# Crystals of space group I-42m that contain sulfur compared by band gaps

Below are band gaps of 10 crystals of space group I-42m that contain sulfur. None of the values is measured. They were computed in the unnamed plane-wave code with HSE06. All crystal structures come from an earlier relaxation with r2SCAN. The mean atomic mass column needs no calculation. The formula alone fixes it.

| crystal | mean atomic mass (u) | band gap (eV) |
|---|---|---|
| Li3PS4 | 22.50 | 4.031 |
| Be2GaCuS4 | 34.94 | 3.409 |
| Zn2AlAgS4 | 49.23 | 3.093 |
| Be2InCuS4 | 40.58 | 2.877 |
| Zn4TeSe2S | 72.39 | 2.421 |
| CdCu2SiS4 | 49.48 | 2.311 |
| Ag3PS4 | 60.35 | 2.151 |
| ZnAu2GeS4 | 82.52 | 0.672 |
| In4GeSb2S | 100.94 | 0.223 |
| Cu2PS4 | 40.90 | 0.000 |

The mean atomic mass and the band gap tend to move in opposite directions. Crystals with a higher mean atomic mass mostly have a smaller band gap. Zn4TeSe2S goes against this trend. Its mean atomic mass is higher than that of Cu2PS4, 72.39 u against 40.90 u. Yet its band gap is larger, 2.421 eV against 0.000 eV. Be2InCuS4 and Cu2PS4 have nearly the same mean atomic mass: 40.58 u and 40.90 u. Their band gaps differ clearly: 2.877 eV and 0.000 eV.